## Crystals that contain nitrogen: band gap, effective hole mass and volume per atom

The table lists the band gap, effective hole mass and volume per atom of 11 crystals that contain nitrogen, calculated with r2SCAN in VASP.

| crystal | structure | band gap (eV) | hole mass (mₑ) | volume per atom (Å³) |
|---|---|---|---|---|
| GaIn4BN6 | P3 | 0.611 | 0.25 | 12.9 |
| HfPbN2 | P4/nmm | 0.997 | 0.28 | 16.1 |
| Al3GaPN3 | P1 | 0.635 | 0.38 | 12.7 |
| Y5GaN6 | Amm2 | 1.056 | 0.39 | 16.2 |
| Y5InN6 | P2/m | 1.079 | 0.45 | 14.4 |
| YSc2In2N5 | C2/m | 1.819 | 0.57 | 12.6 |
| LaHfNO2 | Pmma | 1.703 | 0.64 | 14.0 |
| ScAlGaN3 | P3m1 | 1.749 | 0.70 | 9.7 |
| Sc3Al3Ga2B4N12 | P3 | 2.189 | 1.17 | 9.8 |
| Li6I3N | P-3m1 | 2.509 | 1.25 | 19.9 |
| CuCN | P6mm | 1.331 | 2.16 | 15.8 |

The band gap is largest for Li6I3N, at 2.509 eV, and smallest for GaIn4BN6, at 0.611 eV. There is a tendency for the band gap to be larger when the effective hole mass is larger. CuCN and YSc2In2N5 run counter to this tendency. The effective hole mass of CuCN (2.16 mₑ) exceeds that of YSc2In2N5 (0.57 mₑ), whereas the band gap of CuCN (1.331 eV) is smaller than that of YSc2In2N5 (1.819 eV). Averaged over the 3 crystals that contain scandium, the band gap is 1.919 eV. For the rest it is 1.240 eV.